Table of density, band gap, formation energy and mean nearest-neighbour distance: crystals that contain arsenic

The density, band gap, formation energy and mean nearest-neighbour distance below were calculated for 7 crystals that contain arsenic with MS0, using VASP.

| crystal | density (g/cm³) | band gap (eV) | formation energy (eV/atom) | mean nearest-neighbour distance (Å) |
|---|---|---|---|---|
| CaCuAs (P6_3/mmc) | 4.945 | 0.0 | -0.8433 | 2.640 |
| Al4In2Sb4AsP (Cm) | 4.505 | 0.2 | -0.2434 | 2.611 |
| Nb6As5P (P-62m) | 7.836 | 0.0 | -0.7660 | 2.583 |
| Mo6As5P (P-62m) | 8.714 | 0.0 | -0.2935 | 2.499 |
| Ga3SbAsP (Imm2) | 5.055 | 0.6 | -0.2649 | 2.468 |
| CsZn4AsN2 (P4/mmm) | 5.862 | 0.0 | 0.1039 | 2.332 |
| B3SbAsP (Imm2) | 5.019 | 1.0 | -0.0112 | 2.069 |

Of all entries, CaCuAs has the largest mean nearest-neighbour distance (2.640 Å) and B3SbAsP the smallest (2.069 Å). As mean nearest-neighbour distance rises, formation energy mostly falls. Al4In2Sb4AsP and Mo6As5P break the pattern. The mean nearest-neighbour distance of Al4In2Sb4AsP is larger (2.611 Å against 2.499 Å), but its formation energy is higher (-0.2434 eV/atom against -0.2935 eV/atom). Calculations of this kind leave open whether all these crystals can be made. Some of them exist only on paper.